Films that contain sulfur, calculated mean nearest-neighbour distance, surface energy and electron affinity

The table below lists mean nearest-neighbour distance, surface energy and electron affinity for 8 films that contain sulfur, calculated with PBEsol in the unnamed code.

| crystal | crystal structure | film | mean nearest-neighbour distance (Å) | surface energy (J/m²) | electron affinity (eV) |
|---|---|---|---|---|---|
| BaSrZn2S2O2(010) | Amm2 | 3.9 Å | 2.1124 | 0.6 | 2.38 |
| Li3PS4(100) | I-42m | 13.9 Å | 2.1654 | 0.5 | 3.63 |
| Zn4Se3S(11-20) | R3m | 5.9 Å | 2.3471 | 0.5 | 3.72 |
| MgHgS2(010) | Cm | 4.1 Å | 2.3982 | 0.4 | 3.96 |
| In2CuAgS4(100) | I-4 | 8.4 Å | 2.3170 | 0.8 | 4.27 |
| Ag3AsS4(100) | Pmn2_1 | 15.5 Å | 2.2985 | 0.3 | 4.83 |
| In2S3(10-10) | R-3c | 7.6 Å | 2.4738 | 0.3 | 4.83 |
| HgSO4(100) | Pmn2_1 | 6.6 Å | 1.6050 | 0.3 | 5.69 |

Values of electron affinity range from 2.38 eV for BaSrZn2S2O2(010) to 5.69 eV for HgSO4(100). In most pairs of crystals, the one with the larger electron affinity has the lower surface energy. Compare In2CuAgS4(100) and Li3PS4(100): In2CuAgS4(100) has the larger electron affinity (4.27 eV, 3.63 eV), yet its surface energy of 0.8 J/m² is higher than that of Li3PS4(100), 0.5 J/m².